## Distance to the site's neighbours and maximum atomic spin moment computed for a set of platinum-doped crystals

The table lists the distance to the site's neighbours and maximum atomic spin moment of 10 platinum-doped crystals, calculated with PBE in VASP.

\begin{tabular}{lrrrr}
\hline
crystal & crystal structure & defect & mean distance to neighbours (Å) & max. spin moment of an atom (μB) \\
\hline
NiCu & WC type & Pt-doped, cell of 36 atoms & 2.577 & 0.2 \\
HfNi5 & F-43m & Pt-doped, cell of 24 atoms & 2.455 & 0.2 \\
NiAg & R-3m & Pt-doped, cell of 32 atoms & 2.695 & 0.4 \\
Ni23B6 & Fm-3m & Pt-doped, cell of 29 atoms & 2.474 & 0.5 \\
CoSi & CsCl type & Pt-doped, cell of 32 atoms & 2.531 & 0.6 \\
Li2HfWO6 & R3 & Pt-doped, cell of 40 atoms & 2.176 & 0.7 \\
Li2TaNbO6 & R3 & Pt-doped, cell of 40 atoms & 2.302 & 0.7 \\
Fe3Ni20B6 & Fm-3m & Pt-doped, cell of 29 atoms & 2.183 & 3.1 \\
ScFeO3 & R32 & Pt-doped, cell of 40 atoms & 2.052 & 4.0 \\
Mn2BiSbO6 & R3 & Pt-doped, cell of 30 atoms & 2.064 & 4.1 \\
\hline
\end{tabular}

The largest distance to the site's neighbours in the table belongs to Pt-doped NiAg, at 2.695 Å, and the smallest to Pt-doped ScFeO3, at 2.052 Å. The maximum atomic spin moment tends to fall as the distance to the site's neighbours rises across the table. The tendency does not hold for Pt-doped CoSi and Pt-doped HfNi5. Although Pt-doped CoSi has a larger distance to the site's neighbours, 2.531 Å against 2.455 Å, its maximum atomic spin moment of 0.6 μB is larger than the 0.2 μB of Pt-doped HfNi5. The 4 crystals that contain oxygen have a mean distance to the site's neighbours of 2.149 Å. The others have a mean distance to the site's neighbours of 2.486 Å. A similar distance to the site's neighbours does not imply a similar maximum atomic spin moment: Pt-doped Li2HfWO6 and Pt-doped Fe3Ni20B6 have distances to the site's neighbours of 2.176 Å and 2.183 Å but maximum atomic spin moments of 0.7 μB and 3.1 μB.